This table holds the calculated minimum optical phonon frequency, bulk modulus, mean nearest-neighbour distance and Young's modulus of 19 crystals with the Heusler structure. The calculations were done in VASP at the PBEsol level.

| crystal | min. optical phonon at Γ (cm⁻¹) | bulk modulus (GPa) | mean nearest-neighbour distance (Å) | Young's modulus (GPa) |
|---|---|---|---|---|
| VGaFe2 | 217.21 | 248.17 | 2.4442 | 339 |
| V2RuW | 206.20 | 273.69 | 2.6062 | 327 |
| NbV2W | 180.90 | 223.80 | 2.6714 | 119 |
| LiGa2Rh | 165.29 | 122.91 | 2.5936 | 114 |
| Ni2AgGe | 156.93 | 174.52 | 2.5467 | 30 |
| TaFe2W | 154.52 | 261.33 | 2.5994 | 168 |
| AlRu2Mo | 150.03 | 266.15 | 2.6221 | 258 |
| LiGa2Ir | 149.05 | 139.93 | 2.6051 | 118 |
| NbAlCu2 | 144.46 | 165.96 | 2.6162 | 117 |
| HfInCu2 | 141.34 | 138.45 | 2.7326 | 148 |
| ZrAlCu2 | 134.69 | 140.84 | 2.6740 | 138 |
| Li2MgPb | 132.09 | 32.60 | 2.9134 | 50 |
| AgRu2W | 119.29 | 278.38 | 2.6704 | 181 |
| TiInAg2 | 112.18 | 119.63 | 2.8331 | 76 |
| Ac2ZnGe | 93.52 | 51.80 | 3.3198 | 58 |
| Li2AgAu | 88.01 | 60.79 | 2.6638 | 44 |
| ScPd2Sn | 79.38 | 142.29 | 2.8127 | 99 |
| LaAlHg2 | 76.54 | 69.82 | 3.1291 | 21 |
| YAu2Sn | 73.76 | 104.48 | 2.9990 | 52 |

On the whole, a larger mean nearest-neighbour distance tends to come with a lower minimum optical phonon frequency. NbV2W and LiGa2Ir go against this tendency. With a mean nearest-neighbour distance of 2.6714 Å, NbV2W is above LiGa2Ir (2.6051 Å), while the minimum optical phonon frequency of NbV2W, 180.90 cm⁻¹, is higher than that of LiGa2Ir, 149.05 cm⁻¹.